A table of density of states near the Fermi level, formation energy and density for crystals of space group C222

Below are 16 crystals of space group C222. For each one the table gives the density of states near the Fermi level, formation energy and density, as calculated with PBEsol in the unnamed code.

```
crystal	DOS within 0.2 eV of the Fermi level (states/eV per atom)	formation energy (eV/atom)	density (g/cm³)
NbW2Ge6	0.34	-0.12	10.87
NbGa6W2	0.63	0.00	10.55
AuSn2Bi2	0.51	-0.03	10.43
In2AuSn2	0.38	-0.14	9.03
HfTa2Si6	0.21	-0.60	8.88
PdPtSn8	0.35	-0.32	8.84
Ti2TaGe6	0.34	-0.47	8.45
CuAgSn8	0.47	-0.02	7.71
TiTa2Si6	0.24	-0.63	7.55
Ti2NbGe6	0.35	-0.50	7.39
Ti2VGe6	0.40	-0.44	7.15
HfNb2Si6	0.23	-0.65	6.64
Ti2WSi6	0.27	-0.61	6.09
Nb2CrSi6	0.42	-0.54	5.53
Nb2VSi6	0.45	-0.62	5.42
Ti2MoSi6	0.29	-0.66	4.90
```

- The highest formation energy in the table belongs to NbGa6W2 (0.00 eV/atom). The lowest formation energy belongs to Ti2MoSi6 (-0.66 eV/atom).
- Crystals with a higher formation energy tend to have a higher density as well, though there are exceptions.
- Exceptions exist. Take Ti2VGe6: its formation energy, -0.44 eV/atom, is higher than that of HfTa2Si6, -0.60 eV/atom. Yet its density, 7.15 g/cm³, is lower than that of HfTa2Si6, 8.88 g/cm³.
- Nb2CrSi6 and TiTa2Si6 are another exception: Nb2CrSi6 has the higher formation energy (-0.54 eV/atom against -0.63 eV/atom), yet its density is lower (5.53 g/cm³ against 7.55 g/cm³).